Calculated minimum direct gaps for crystals that contain magnesium

For 8 crystals that contain magnesium, I calculated the minimum direct gaps with HSE06@PBE in GPAW 26.7.0, and the results are in the table below. The crystal structures were relaxed with PBE before these calculations. Unlike the other columns, the mean atomic mass is simply worked out from the formula.

```
crystal,structure,mean atomic mass (u),minimum direct gap (eV)
BaSrMg4Sb4,P-3m1,80.92,2.025
Mg3CdO4,P-4m2,31.17,3.088
MgIn4CdO8,F-43m,51.71,2.778
Ba3CaMg2B3O9F3,R3,34.96,5.744
Mg3Zn5Te8,Pm,88.79,2.204
MgZn2S3,P3m1,41.87,3.347
RbMgF3,cubic perovskite,33.35,9.285
Mg3ZnO4,Cmmm,25.29,5.076
```

Crystals with a larger minimum direct gap mostly have a lower mean atomic mass, though not in every case. Ba3CaMg2B3O9F3 doesn't follow this. Its minimum direct gap is larger than that of Mg3CdO4 (5.744 eV against 3.088 eV), yet its mean atomic mass, 34.96 u, is higher than the 31.17 u of Mg3CdO4.